Using CP2K 2026.2 at the PBE level, we obtain the minimum optical phonon frequency, maximum zone-centre phonon frequency without LO shift and mean nearest-neighbour distance of 10 crystals of space group R-3, listed in the table.

```
crystal	min. optical phonon at Γ (cm⁻¹)	max. phonon at Γ, no LO shift (cm⁻¹)	mean nearest-neighbour distance (Å)
SnPb6Se7	15.7	127.6	3.08
La2GaInO6	59.9	624.3	2.11
NbCuO3	65.1	669.5	1.96
GePbB2O6	89.7	1189.2	1.57
LaScB2O6	90.7	1199.2	1.57
ZnSnO3	102.6	570.8	2.06
ZnGeO3	111.0	647.1	1.93
Si	135.4	473.6	2.37
Li6MoO6	149.8	738.3	1.93
MgTiO3	223.0	687.5	1.92
```

The mean nearest-neighbour distance and the maximum zone-centre phonon frequency without LO shift tend to run in opposite directions: where the mean nearest-neighbour distance is larger, the maximum zone-centre phonon frequency without LO shift is usually lower. A case that does not fit is the comparison of La2GaInO6 (mean nearest-neighbour distance 2.11 Å, maximum zone-centre phonon frequency without LO shift 624.3 cm⁻¹) with ZnSnO3 (mean nearest-neighbour distance 2.06 Å, maximum zone-centre phonon frequency without LO shift 570.8 cm⁻¹), where the larger mean nearest-neighbour distance is accompanied by a higher maximum zone-centre phonon frequency without LO shift.